Computed formation energy and volume per atom for crystals that contain holmium

For 18 crystals that contain holmium, the table reports the formation energy and volume per atom as calculated with PBE in VASP 6.6.1. The mean atomic mass listed here derives from the formula and needs no calculation.

| crystal | structure | formation energy (eV/atom) | mean atomic mass (u) | volume per atom (Å³) |
|---|---|---|---|---|
| Ho12Mn2Pb3 | I4/mmm | -0.203 | 159 | 27.59 |
| Ho6InCo2 | Immm | -0.282 | 136 | 24.75 |
| Ho2Co2Hg | P4/mbm | -0.262 | 130 | 19.48 |
| Ho3Ni3Sb4 | I-43d | -0.794 | 116 | 21.12 |
| Ho5Mn3Ga2 | I2_13 | -0.076 | 113 | 22.12 |
| HoVGe | Pnma | -0.499 | 96 | 19.57 |
| Ho3Co3As5 | C2/m | -0.665 | 95 | 18.52 |
| Ho4Ga12Co | Im-3m | -0.547 | 91 | 18.41 |
| Ho2MnAlCo2 | Amm2 | -0.246 | 88 | 16.69 |
| HoZnNi2 | Pnma | -0.365 | 87 | 15.92 |
| DyHo3Mn4P4 | Pmmn | -0.799 | 83 | 17.23 |
| Ho2Mn15Ir2 | R-3m | -0.046 | 81 | 13.61 |
| SrHo2Ni2P4 | C2/c | -0.990 | 73 | 20.04 |
| HoMn4Ga4Co5 | I4/mcm | -0.154 | 68 | 13.73 |
| HoCr2SiC | Cmcm | -0.407 | 62 | 13.91 |
| Ho3Al9Ni2 | Immm | -0.512 | 61 | 17.97 |
| HoMn6Al6 | Immm | -0.251 | 50 | 14.50 |
| HoMg16Co12 | I-43m | 0.069 | 43 | 16.15 |

The volume per atom and the mean atomic mass mostly rise together: a larger volume per atom usually comes with a higher mean atomic mass. Against the trend, the mean atomic mass of HoMg16Co12 is lower than that of Ho2Mn15Ir2, 43 u against 81 u, although its volume per atom is larger, 16.15 Å³ against 13.61 Å³. The volume per atom ranges from 13.61 Å³ for Ho2Mn15Ir2 to 27.59 Å³ for Ho12Mn2Pb3. These calculations say nothing about whether every crystal listed here can be made, and some are known only on paper.